Listed here are 14 crystals of space group P-6m2 with their mean nearest-neighbour distance and elastic constant C13. All values were calculated with PET-OMat-S in UPET 0.3.1.

| crystal | mean nearest-neighbour distance (Å) | C13 (GPa) |
|---|---|---|
| TaWB4 | 1.9472 | 195 |
| Ta2CrCN2 | 2.1648 | 147 |
| Cr4GaInC2 | 2.1743 | 93 |
| Mn6PtIr | 2.4631 | 109 |
| Co2NiCu | 2.4746 | 104 |
| FeNi2 | 2.4934 | 82 |
| ScZrInC | 2.5258 | 42 |
| CoNiRu2 | 2.5405 | 143 |
| In2Ni3Pd | 2.5719 | 69 |
| CaLiAs | 2.7187 | 9 |
| AgAuSn2 | 2.8571 | 46 |
| LaCeAl2Sn2 | 2.8841 | 39 |
| LaGePb | 3.0484 | 26 |
| CaYMg4 | 3.1919 | 21 |

The mean nearest-neighbour distance ranges from 1.9472 Å for TaWB4 to 3.1919 Å for CaYMg4. In general, a higher elastic constant C13 goes with a smaller mean nearest-neighbour distance in this table, though not in every case. Compared with Cr4GaInC2, CoNiRu2 has the higher elastic constant C13 (143 GPa against 93 GPa), but its mean nearest-neighbour distance, 2.5405 Å, is larger than the 2.1743 Å of Cr4GaInC2. In2Ni3Pd and ScZrInC also depart from the tendency. The elastic constant C13 of In2Ni3Pd is higher (69 GPa versus 42 GPa), but its mean nearest-neighbour distance of 2.5719 Å is larger than the 2.5258 Å of ScZrInC.